# The band gaps of crystals that contain selenium

Here are 8 crystals that contain selenium with their band gaps. None of these numbers were measured. They come from r2SCAN+rVV10 calculations run in the unnamed plane-wave code. Before these calculations, the structures had been relaxed with r2SCAN+D3(BJ). The mean atomic mass is not a calculated result. It follows directly from each formula.

```
crystal,structure,mean atomic mass (u),band gap (eV)
As2Se3,P2_1/c,77.35,1.52
HfSn2Se2S4,P3m1,78.01,0.95
WMoSeS3,Pm,75.82,0.94
ZrHfSn4Se4S8,Cm,73.16,0.89
ZrSn2Se2S4,P3m1,68.31,0.87
Bi8Se9,R-3m,140.15,0.00
PtMoSeS3,Pm,77.70,0.00
ReMoSeS3,Pm,76.22,0.00
```

3 crystals in the table contain molybdenum. Their mean band gap is 0.31 eV. For the rest, it is 0.85 eV. There is no obvious pattern between the band gap and the mean atomic mass in these data.